The table lists the ionisation energy and minimum direct gap of 12 films with (010) faces, calculated with SCAN in VASP. Structural relaxation was carried out beforehand with PBEsol.

| crystal | crystal structure | film | ionisation energy (eV) | minimum direct gap (eV) |
|---|---|---|---|---|
| CaH2(010) | Pnma | 3.5 Å | 5.36 | 3.99 |
| Cd2SnO4(010) | – | 10 Å, Cd at the surface | 6.16 | 1.06 |
| TiO2(010) | P2_1/c | 7.3 Å | 6.01 | 2.29 |
| GaInN2(010) | Cm | 6.7 Å | 5.71 | 1.15 |
| GaIn3N4(010) | Cm | 3.4 Å | 5.57 | 1.59 |
| Si3Sn(010) | Fmm2 | 19.2 Å, H-capped | 4.45 | 0.75 |
| Sc3AlN4(010) | P2_1/m | 4.6 Å | 3.65 | 1.50 |
| SrSiN2(010) | P2_1/c | 10.9 Å | 3.75 | 2.57 |
| SrCaH4(010) | Pmc2_1 | 20.8 Å | 4.08 | 3.29 |
| YIn2N3(010) | Immm | 9.6 Å | 4.13 | 0.74 |
| GeSnO4(010) | P2_1/c | 9.3 Å | 8.55 | 2.22 |
| Cu2GeSe3(010) | Cc | 11.8 Å | 5.08 | 0.36 |

- GeSnO4(010) has the highest ionisation energy of all entries, 8.55 eV, while Sc3AlN4(010) has the lowest ionisation energy, 3.65 eV.
- The data give no indication of a systematic dependence of the minimum direct gap on the ionisation energy.
- For the 3 crystals that contain oxygen, the mean ionisation energy is 6.91 eV. For the remaining crystals it is 4.64 eV.